Table of effective hole mass and band gap for crystals that contain oxygen

The table lists the effective hole mass and band gap of 12 crystals that contain oxygen, calculated with PBE in CP2K. The geometry of each crystal was taken from a previous relaxation with r2SCAN.

| crystal | structure | hole mass (mₑ) | band gap (eV) |
|---|---|---|---|
| Hf3TiO8 | I-42m | 1.604 | 3.400 |
| GeO2 | Pccn | 2.681 | 3.301 |
| Hf2SnPb3O9 | P4/mmm | 1.715 | 2.367 |
| Nb2Pb4O9 | P-3m1 | 1.416 | 2.296 |
| ZrHf2Pb3O9 | P4/mmm | 1.735 | 2.291 |
| Ti2SnPb3O9 | Cm | 0.605 | 2.228 |
| Ba2NbBiO6 | I4/m | 0.376 | 2.192 |
| LuTaO4 | P-4m2 | 1.390 | 2.133 |
| TaAlO4 | Cmmm | 1.640 | 1.845 |
| NbVO5 | Cm | 2.191 | 1.744 |
| SiGe2SnO8 | Pm | 1.428 | 1.703 |
| TaNb3Al4O16 | Immm | 1.661 | 1.436 |

No clear connection between the effective hole mass and the band gap can be read from this table. The 3 crystals that contain hafnium have a mean band gap of 2.686 eV. For the others, the mean is 2.098 eV. The largest band gap belongs to Hf3TiO8, at 3.400 eV. The smallest band gap belongs to TaNb3Al4O16, at 1.436 eV.

Band gaps calculated with PBE are usually smaller than measured ones.